**Computed values for crystals that contain arsenic: effective electron mass, density, mean nearest-neighbour distance and formation energy**

The following table gives calculated values for 21 crystals that contain arsenic: the effective electron mass, density, mean nearest-neighbour distance and formation energy, obtained with r2SCAN in VASP.

\begin{tabular}{lrrrr}
\hline
crystal & electron mass (mₑ) & density (g/cm³) & mean nearest-neighbour distance (Å) & formation energy (eV/atom) \\
\hline
AlB3AsPN2 (Cm) & 0.948 & 2.720 & 1.72 & -0.24 \\
Al3Ga2Sb4As (Cm) & 0.178 & 4.652 & 2.59 & -0.29 \\
AlGa5Sb4As2 (Cm) & 0.037 & 5.221 & 2.54 & -0.29 \\
ZnSiAsP (P-4) & 0.408 & 4.113 & 2.32 & -0.33 \\
Al5Sb3As2 (R3m) & 0.132 & 4.027 & 2.55 & -0.36 \\
GaIn5As2P4 (P1) & 0.058 & 4.960 & 2.49 & -0.39 \\
Ga2In4As3P3 (Cm) & 0.053 & 5.054 & 2.46 & -0.40 \\
AlGaIn4As3P3 (Cm) & 0.073 & 4.808 & 2.48 & -0.42 \\
Al2In4As5P (P3m1) & 0.068 & 4.878 & 2.52 & -0.44 \\
Ga2InAsP2 (Cm) & 0.085 & 4.755 & 2.40 & -0.44 \\
Al3SbAs2 (Cm) & 0.323 & 3.903 & 2.49 & -0.47 \\
MgSiAsP (I2\_12\_12\_1) & 0.344 & 2.985 & 2.36 & -0.47 \\
Ga5As3P2 (Imm2) & 0.082 & 4.863 & 2.39 & -0.48 \\
AlGa4As5 (Cm) & 0.069 & 4.960 & 2.45 & -0.49 \\
Al3Ga2As5 (R3m) & 0.101 & 4.330 & 2.45 & -0.56 \\
Al2GaAs2P (P3m1) & 0.337 & 3.830 & 2.41 & -0.60 \\
KSiAsO (R3m) & 0.404 & 2.044 & 2.03 & -0.68 \\
BaSrCd4As4 (P-3m1) & 0.075 & 6.026 & 2.85 & -0.79 \\
CsZnAs3O6 (R3) & 0.909 & 4.229 & 1.90 & -1.45 \\
Ba2Ca2BiAsS (I4mm) & 0.256 & 4.618 & 2.99 & -1.55 \\
Mg4AsCl5 (P-62m) & 0.324 & 2.336 & 2.52 & -1.68 \\
\hline
\end{tabular}

With 0.948 mₑ, the effective electron mass of AlB3AsPN2 is the largest in the table. The effective electron mass of AlGa5Sb4As2, 0.037 mₑ, is the smallest. There is a general trend in the table. When the density is higher, the effective electron mass is in most cases smaller. Compare CsZnAs3O6 with Mg4AsCl5: the density is higher for CsZnAs3O6 (4.229 g/cm³) than for Mg4AsCl5 (2.336 g/cm³), while the effective electron mass of CsZnAs3O6 (0.909 mₑ) is larger than that of Mg4AsCl5 (0.324 mₑ). This is an exception to the tendency. If we take only the 10 crystals that contain gallium, the mean effective electron mass is 0.107 mₑ. The crystals outside this group give a mean of 0.381 mₑ.